The following table gives calculated values of maximum gap near the Fermi level and maximum atomic spin moment for 10 point defects in crystals that contain oxygen. All values were obtained with B3LYP in the unnamed code. Prior to these calculations, all structures were relaxed with PBEsol.

```
crystal     crystal structure                        defect  max. gap near the Fermi level (eV)  max. spin moment of an atom (μB)
MgCr2O4              I4_1/amd   O vacancy, cell of 27 atoms                               3.219                               2.5
Fe2TeSO8F2                 C2    Ni-doped, cell of 28 atoms                               2.657                               4.0
Si3GeO8                  Immm    Bi-doped, cell of 48 atoms                               2.211                               0.2
KBe2BO3F2                 R32   F vacancy, cell of 35 atoms                               5.601                               0.1
InGaZnO4                  R3m    Cd-doped, cell of 28 atoms                               1.774                               0.4
MgZn3O4                 P-4m2     P-doped, cell of 32 atoms                               0.724                               0.3
Si2N2O                 Cmc2_1  Si vacancy, cell of 29 atoms                               4.003                               0.6
WMoO6                  P4/nmm     N-doped, cell of 32 atoms                               0.524                               0.6
LaYAl2O6                  R32  Al vacancy, cell of 39 atoms                               5.227                               0.5
ScInSi2O7                  C2    Pb-doped, cell of 44 atoms                               2.802                               0.2
```

Within this set, the largest maximum gap near the Fermi level belongs to the F vacancy in KBe2BO3F2 (5.601 eV), while the smallest maximum gap near the Fermi level is found for N-doped WMoO6 (0.524 eV). Within this set of crystals, the maximum atomic spin moment does not appear to depend on the maximum gap near the Fermi level in any systematic way.